Computed formation energy and volume per atom of crystals of space group Pmm2

We report the formation energy and volume per atom of 20 crystals of space group Pmm2. All values were computed with SevenNet-l3i5 in SevenNet 0.13.0.

| crystal | formation energy (eV/atom) | volume per atom (Å³) |
|---|---|---|
| Zn2Hg2Te3S | -0.32 | 30.4 |
| Sn8Te3Se3S2 | -0.35 | 29.4 |
| SiSn | 0.15 | 27.4 |
| SiGe | 0.00 | 21.9 |
| InCdAg2 | -0.04 | 20.2 |
| LaNbPb2O6 | -2.16 | 18.3 |
| Cu3Ag3Sn2 | 0.05 | 17.1 |
| Ba2SrZr3O9 | -3.22 | 15.2 |
| Ti2TaMoSi4 | -0.47 | 15.2 |
| BaZrHfPbO6 | -2.89 | 15.0 |
| ZrHfPb2O6 | -2.49 | 14.9 |
| CoPtW2 | -0.07 | 14.6 |
| Ba2ScTaO6 | -3.13 | 14.5 |
| GaCu6Sn | -0.05 | 13.5 |
| KScTi2O6 | -2.96 | 12.9 |
| Co2Ni2CuPd3 | -0.01 | 12.7 |
| Hf2TaGeO8 | -2.72 | 11.3 |
| SiC | 0.49 | 11.1 |
| NbWCN | -0.46 | 10.9 |
| HfSi3Ge2Sn2O16 | -2.10 | 10.2 |

The volume per atom spans from 10.2 Å³ for HfSi3Ge2Sn2O16 to 30.4 Å³ for Zn2Hg2Te3S. We find no clear trend between the volume per atom and the formation energy. CoPtW2 and Ba2ScTaO6 have nearly the same volume per atom, at 14.6 Å³ and 14.5 Å³. Their formation energies differ clearly, at -0.07 eV/atom and -3.13 eV/atom.